## Calculated bulk modulus and transverse speed of sound for crystals of space group C2/m that contain sulfur

This table lists bulk modulus and transverse speed of sound for 20 crystals of space group C2/m that contain sulfur, all calculated with PET-OMat-S in UPET 0.3.1.

```json
[
  {"crystal": "Co2NiS4", "bulk modulus (GPa)": 108.1, "transverse speed of sound (km/s)": 3.0},
  {"crystal": "Nb5Te2S2", "bulk modulus (GPa)": 105.7, "transverse speed of sound (km/s)": 2.8},
  {"crystal": "MnPtS2", "bulk modulus (GPa)": 76.0, "transverse speed of sound (km/s)": 1.7},
  {"crystal": "MgMnS2", "bulk modulus (GPa)": 73.4, "transverse speed of sound (km/s)": 3.3},
  {"crystal": "MnCdS2", "bulk modulus (GPa)": 73.3, "transverse speed of sound (km/s)": 2.0},
  {"crystal": "Sr3Nb2S7", "bulk modulus (GPa)": 70.8, "transverse speed of sound (km/s)": 2.6},
  {"crystal": "MnGeS2", "bulk modulus (GPa)": 62.3, "transverse speed of sound (km/s)": 2.9},
  {"crystal": "Ag2SnPbS4", "bulk modulus (GPa)": 59.3, "transverse speed of sound (km/s)": 1.6},
  {"crystal": "Mg3Te2S", "bulk modulus (GPa)": 52.6, "transverse speed of sound (km/s)": 2.8},
  {"crystal": "Cd6Te3Se2S", "bulk modulus (GPa)": 51.9, "transverse speed of sound (km/s)": 1.8},
  {"crystal": "Sn3Se2S", "bulk modulus (GPa)": 49.9, "transverse speed of sound (km/s)": 2.0},
  {"crystal": "Pb5TeS4", "bulk modulus (GPa)": 45.5, "transverse speed of sound (km/s)": 1.8},
  {"crystal": "Pb4Te2SeS", "bulk modulus (GPa)": 42.6, "transverse speed of sound (km/s)": 1.7},
  {"crystal": "Pt2WSnS8", "bulk modulus (GPa)": 42.0, "transverse speed of sound (km/s)": 2.0},
  {"crystal": "Na2LiBi3S6", "bulk modulus (GPa)": 40.6, "transverse speed of sound (km/s)": 2.1},
  {"crystal": "ZrPt2SnS8", "bulk modulus (GPa)": 38.6, "transverse speed of sound (km/s)": 2.1},
  {"crystal": "Cs3La2LuS6", "bulk modulus (GPa)": 37.6, "transverse speed of sound (km/s)": 2.2},
  {"crystal": "PtSn3Se4S4", "bulk modulus (GPa)": 35.9, "transverse speed of sound (km/s)": 2.1},
  {"crystal": "ZrWSn2Se4S4", "bulk modulus (GPa)": 29.6, "transverse speed of sound (km/s)": 1.9},
  {"crystal": "NaLiS2", "bulk modulus (GPa)": 25.8, "transverse speed of sound (km/s)": 2.8}
]
```

There's no obvious trend connecting bulk modulus with transverse speed of sound in these data. MgMnS2 and MnCdS2 have nearly the same bulk modulus, 73.4 GPa and 73.3 GPa, but their transverse speed of sound differs clearly: 3.3 km/s against 2.0 km/s.